A table of computed band gap and effective electron mass for crystals that contain cadmium

This table gives computed band gap and effective electron mass for 7 crystals that contain cadmium. The calculations used r2SCAN as implemented in the unnamed code.

| crystal | band gap (eV) | electron mass (mₑ) |
|---|---|---|
| ZnCdHgS3 (Imm2) | 1.051 | 0.124 |
| MgCdHgTe3 (Imm2) | 1.020 | 0.097 |
| GaIn3Cd2O8 (R-3m) | 1.614 | 0.202 |
| Mg3CdSe4 (P-43m) | 2.616 | 0.194 |
| CsCdBr3 (P6_3/mmc) | 3.593 | 0.356 |
| MgZnCdTe3 (Imm2) | 1.786 | 0.139 |
| ZnCdHgSe3 (Imm2) | 0.530 | 0.058 |

The effective electron mass spans from 0.058 mₑ for ZnCdHgSe3 to 0.356 mₑ for CsCdBr3. We observe a positive trend between the band gap and the effective electron mass. Exceptions may occur. An exception appears for Mg3CdSe4 and GaIn3Cd2O8. Their band gaps are 2.616 eV and 1.614 eV, so the band gap of Mg3CdSe4 is larger. Their effective electron masses are 0.194 mₑ and 0.202 mₑ, so the effective electron mass of Mg3CdSe4 is smaller. The 3 crystals that contain mercury have a mean effective electron mass of 0.093 mₑ. The remaining crystals average 0.223 mₑ.